Densities of states near the Fermi level of crystals of space group Fm-3m

For 6 crystals of space group Fm-3m, densities of states near the Fermi level were computed using LDA in Elk, and the results are collected below. The crystal structures were relaxed beforehand with PBE. No calculation lies behind the mean atomic mass. It is fixed by the composition in the formula.

```
crystal	DOS within 0.2 eV of the Fermi level (states/eV per atom)	mean atomic mass (u)
K3Ba	1.2	63.66
Mn3Al	1.6	47.95
Rb2WCl6	1.3	63.05
AlFe3	0.9	48.63
CsK3	0.9	62.55
AlCu3	0.3	54.41
```

The density of states near the Fermi level ranges from 0.3 states/eV per atom for AlCu3 to 1.6 states/eV per atom for Mn3Al. For these entries, mean atomic mass and density of states near the Fermi level appear unrelated.